### Computed values for crystals that contain antimony: Fermi velocity and mean nearest-neighbour distance

For 12 crystals that contain antimony I ran PBEsol calculations in GPAW 26.7.0. The table shows the resulting Fermi velocity and mean nearest-neighbour distance.

```
crystal             mean Fermi velocity (×10⁵ m/s)  mean nearest-neighbour distance (Å)
InSb (WC type)                               11.58                                 3.29
SiPbSb2 (R3m)                                 6.38                                 2.74
B2SbN (P-4m2)                                 6.34                                 1.86
BiSb (zinc blende)                            5.77                                 3.04
InNi2Sb (P4/mmm)                              5.21                                 2.73
BeGeSb2 (P3m1)                                4.94                                 2.49
CuSbSe2 (R3m)                                 4.53                                 2.47
B2SbN (P3m1)                                  4.38                                 1.78
CuSbTe2 (R3m)                                 4.37                                 2.64
Ca2InSb (Amm2)                                3.65                                 3.08
NaSbTe2 (P4/mmm)                              3.51                                 3.05
CeSb (rock salt)                              0.71                                 3.13
```

I can't see any clear relation between the Fermi velocity and the mean nearest-neighbour distance in this table. Of all the entries, InSb comes out with the highest Fermi velocity (11.58 ×10⁵ m/s), while the lowest Fermi velocity belongs to CeSb (0.71 ×10⁵ m/s). The Fermi velocity of SiPbSb2 (6.38 ×10⁵ m/s) is very close to that of B2SbN (P-4m2) (6.34 ×10⁵ m/s). Their mean nearest-neighbour distance is not: I get 2.74 Å and 1.86 Å. The mean Fermi velocity is 6.81 ×10⁵ m/s among the 3 crystals that contain indium, against 4.55 ×10⁵ m/s among those that don't.